The values below were calculated, not measured. They cover effective electron masses for 16 crystals that contain germanium and were obtained with LDA in SIESTA 5.4.2. These calculations used structures relaxed previously with r2SCAN. The mean atomic mass needed no calculation beyond the formula.

```
crystal,electron mass (mₑ),mean atomic mass (u)
Si2GeSnO8 (P3),0.79,31.29
GeO2 (rutile),0.24,34.88
ZrHfGe2O8 (P2),0.49,45.25
Si3GeSn2N8 (Pm),0.35,36.17
ZrHf2GeO8 (P-42m),1.55,54.07
HfGeSn2O8 (I-4m2),0.15,51.38
Si3GeO8 (Pmmm),0.51,23.74
Ga4GeO8 (C2/m),0.26,36.89
Mn2Cu4SiGeS8 (Pm),1.36,45.08
GeC3O8 (C2),1.00,19.72
Si3Ge3N8 (P-6),0.45,29.59
Hf3Ge3N8 (P-6),0.33,61.82
Hf4NiPt3Ge4 (R3m),1.10,137.37
CdGeO3 (R-3c),0.18,46.61
Ti4NiPt3Ge4 (R3m),2.17,93.83
Zr4NiPt3Ge4 (R3m),1.26,108.28
```

In effective electron mass, the table spanned 0.15 mₑ (HfGeSn2O8) to 2.17 mₑ (Ti4NiPt3Ge4). Across these crystals, the mean atomic mass showed no clear dependence on the effective electron mass.